# Calculated gap between filled and empty levels and maximum atomic spin moment for point defects in crystals that contain oxygen

The gap between filled and empty levels and maximum atomic spin moment of 8 point defects in crystals that contain oxygen are tabulated below. I obtained them from calculations with WC, carried out in SIESTA. Structural relaxation was done separately, with r2SCAN, before the calculations reported here.

\begin{tabular}{lrrrr}
\hline
crystal & crystal structure & defect & gap between filled and empty levels (eV) & max. spin moment of an atom (μB) \\
\hline
MgSiO3 & C2/c & 12.5\% Sb & 0.33 & 0.290 \\
YScTa2O8 & P2 & 12.5\% F & 0.00 & 0.279 \\
ScTaO4 & Pc & 6.25\% N & 0.71 & 0.592 \\
Na6BrClO2 & Fm-3m & Se-doped, cell of 40 atoms & 0.00 & 0.205 \\
ScAl3O6 & R3 & 16.7\% N & 0.34 & 0.738 \\
MgTiO3 & R-3 & 8.33\% P & 0.56 & 0.606 \\
SnSiO4 & Cmmm & Si vacancy, cell of 23 atoms & 0.00 & 0.553 \\
Ag2SO3 & P2\_1/c & Ga-doped, cell of 48 atoms & 0.00 & 0.205 \\
\hline
\end{tabular}

The data show a positive link between gap between filled and empty levels and maximum atomic spin moment, although some crystals may not follow it. I find that ScTaO4 with 6.25% N and ScAl3O6 with 16.7% N break the tendency. ScTaO4 with 6.25% N has the larger gap between filled and empty levels (0.71 eV to 0.34 eV), while its maximum atomic spin moment, 0.592 μB, is smaller than that of ScAl3O6 with 16.7% N, 0.738 μB.